Calculated values of shear modulus, volume per atom and bulk modulus across crystals of three elements

The table below lists the shear modulus, volume per atom and bulk modulus of 12 crystals of three elements, calculated with SevenNet-l3i5+D3(BJ) in SevenNet 0.13.0.

| crystal | structure | shear modulus (GPa) | volume per atom (Å³) | bulk modulus (GPa) |
|---|---|---|---|---|
| ZrHfCl8 | P2 | 7.34 | 27.503 | 12 |
| CaPb2I6 | P3m1 | 5.64 | 41.084 | 13 |
| CsRbF2 | P4/mmm | 9.16 | 22.170 | 29 |
| SiSbTe3 | R-3 | 15.24 | 30.673 | 29 |
| GaInSe2 | P-6m2 | 12.06 | 27.237 | 31 |
| Bi4SeS5 | Pm | 18.04 | 25.628 | 37 |
| Sr4SeS3 | Pm-3m | 26.86 | 27.694 | 50 |
| AlIn2As3 | P3m1 | 23.75 | 26.642 | 59 |
| SrMg3O4 | Pm-3m | 83.82 | 11.891 | 117 |
| GdScO3 | Pnma | 75.36 | 12.513 | 164 |
| ScAlO3 | R3 | 95.35 | 10.054 | 200 |
| SiGe3O8 | C2/m | 140.83 | 9.089 | 235 |

In terms of volume per atom, the extremes are CaPb2I6 (41.084 Å³) and SiGe3O8 (9.089 Å³). The volume per atom and the bulk modulus broadly move in opposite directions: crystals with a larger volume per atom mostly show a lower bulk modulus.

The tendency does not hold for Sr4SeS3 and CsRbF2. The volume per atom is 27.694 Å³ for Sr4SeS3 and 22.170 Å³ for CsRbF2, while the bulk modulus is 50 GPa and 29 GPa respectively, so the bulk modulus of Sr4SeS3 is higher. The comparison of SiSbTe3 with ZrHfCl8 also runs counter to the trend. With 30.673 Å³, SiSbTe3 has the larger volume per atom (the value for ZrHfCl8 is 27.503 Å³), but its bulk modulus of 29 GPa is higher than the 12 GPa obtained for ZrHfCl8. Averaged over the 4 crystals that contain oxygen, the volume per atom is 10.887 Å³. The remaining crystals average 28.579 Å³.